Listed here are the volume per atom, elastic constant C11, product of resistivity and mean free path and electron mean free path at 300 K of 12 crystals of space group F-43m. All values were obtained from r2SCAN calculations run in the unnamed code.

```
crystal   volume per atom (Å³)  C11 (GPa)  resistivity × mean free path (×10⁻¹⁶ Ω m²)  electron mean free path at 300 K (nm)
TaNbRuW                   16.1      465.5                                        20.9                                  16.11
TaRuWMo                   15.7      464.9                                        10.1                                   2.81
TiNbRhMo                  15.7      397.3                                        15.1                                  12.77
TiNbRuMo                  15.6      403.4                                         7.5                                   5.81
TiTaRuW                   15.5      377.7                                        11.7                                  12.97
TaVRuW                    15.0      481.4                                        23.7                                  19.37
GaAgPtRu                  14.9      234.9                                         7.8                                   4.93
AlAgPtRu                  14.8      241.7                                         7.8                                   4.44
TiAlIrW                   14.7      295.4                                         8.0                                   2.43
TiAlCuW                   14.6      206.2                                        21.2                                   3.69
AlCuWMo                   14.6      228.7                                        10.1                                   7.26
TiNiWMo                   14.5      305.5                                         7.0                                   1.55
```

The lowest elastic constant C11 is obtained for TiAlCuW (206.2 GPa) and the highest elastic constant C11 for TaVRuW (481.4 GPa). Elastic constant C11 and volume per atom follow each other loosely: the crystals with a higher elastic constant C11 are mostly those with a larger volume per atom. Exceptions exist, such as TaVRuW compared with TiNbRhMo. The elastic constant C11 of TaVRuW (481.4 GPa) is higher than that of TiNbRhMo (397.3 GPa), but its volume per atom (15.0 Å³) is smaller than 15.7 Å³. This is also observed for TiNiWMo and GaAgPtRu. Here, TiNiWMo is found to have the higher elastic constant C11 of the two (305.5 GPa, against 234.9 GPa for GaAgPtRu), but a volume per atom of 14.5 Å³, which is smaller than the 14.9 Å³ of GaAgPtRu. Of the crystals listed, 4 contain tantalum. Their mean elastic constant C11 is 447.4 GPa, against 289.1 GPa for the remainder.